# Outward shift of the neighbours, maximum shift of a host atom and defect formation energy across cadmium vacancies in crystals that contain oxygen

Let's look at 11 cadmium vacancies in crystals that contain oxygen. We use UPET with PET-OMat-S to calculate their outward shift of the neighbours, maximum shift of a host atom and defect formation energy, and the table sums them up.

```
crystal,crystal structure,defect,mean outward shift of neighbours (Å),max. shift of a host atom (Å),defect formation energy (eV)
MgZnCdO3,P3m1,"Cd vacancy, cell of 23 atoms",0.10,0.12,3.3
CdO,rock salt,"Cd vacancy, cell of 31 atoms",0.17,0.17,3.5
Mg2ZnCdO4,P3m1,"Cd vacancy, cell of 31 atoms",0.12,0.22,4.5
MgZnCd2O4,Pm,"Cd vacancy (site 2 of 2), cell of 31 atoms",0.24,0.58,4.6
ZnCdO2,P3m1,"Cd vacancy (site 3 of 3), cell of 35 atoms",0.14,0.32,4.6
Cd2GeSnO6,R3,"Cd vacancy (site 2 of 2), cell of 39 atoms",0.06,0.15,4.8
CdSiSnO5,C2/c,"Cd vacancy, cell of 47 atoms",0.11,0.25,4.9
Ga2CdO4,spinel,"Cd vacancy, cell of 27 atoms",0.05,0.07,5.1
GaInCdO4,Imma,"Cd vacancy, cell of 27 atoms",0.10,0.18,5.1
MgCdSn2O6,R3,"Cd vacancy, cell of 39 atoms",0.07,0.18,5.3
In2CdO4,spinel,"Cd vacancy, cell of 27 atoms",0.11,0.11,5.4
```

The table shows a clear tendency. Crystals whose outward shift of the neighbours is larger mostly have a maximum shift of a host atom that is larger too. The Cd vacancy in CdO breaks this: its outward shift of the neighbours is 0.17 Å against 0.11 Å for the Cd vacancy in CdSiSnO5, so it has the larger outward shift of the neighbours, yet its maximum shift of a host atom of 0.17 Å is smaller than the 0.25 Å of the Cd vacancy in CdSiSnO5. We also see it for the Cd vacancy in In2CdO4 compared with the Cd vacancy in MgCdSn2O6: the Cd vacancy in In2CdO4 has the larger outward shift of the neighbours, 0.11 Å to 0.07 Å, while its maximum shift of a host atom of 0.11 Å is smaller than the 0.18 Å we get for the Cd vacancy in MgCdSn2O6.

We treat all defects as neutral, and we take their energies for atoms exchanged with the pure elements.